Crystals of three elements compared by minimum direct gaps

The table lists the minimum direct gaps of 11 crystals of three elements, calculated with G0W0@r2SCAN in VASP 6.6.1. All structures were taken from an earlier relaxation with r2SCAN+D3(BJ). Mean atomic mass follows from the formula alone and is not a result of the calculations.

\begin{tabular}{lrrr}
\hline
crystal & structure & mean atomic mass (u) & minimum direct gap (eV) \\
\hline
H2Se6C7 & P-1 & 37.33 & 2.4 \\
AlIn7Te8 & Cm & 115.72 & 1.4 \\
In2TeSe & R3m & 109.05 & 0.9 \\
BPS4 & I222 & 28.34 & 4.1 \\
InPS4 & I222 & 45.67 & 3.9 \\
Sn4TeS7 & P3m1 & 68.91 & 1.7 \\
Hf3SeS5 & R3 & 86.08 & 2.6 \\
AlIn7S8 & Cm & 67.95 & 2.1 \\
WMoS4 & Cm & 68.01 & 2.2 \\
AlPS4 & I222 & 31.03 & 4.7 \\
Ga2TeSe & R3m & 86.50 & 1.4 \\
\hline
\end{tabular}

For most crystals, the higher the mean atomic mass, the smaller the minimum direct gap. Hf3SeS5 and AlIn7S8 go against this. Hf3SeS5 has the higher mean atomic mass (86.08 u against 67.95 u), yet its minimum direct gap, 2.6 eV, is larger than that of AlIn7S8, 2.1 eV.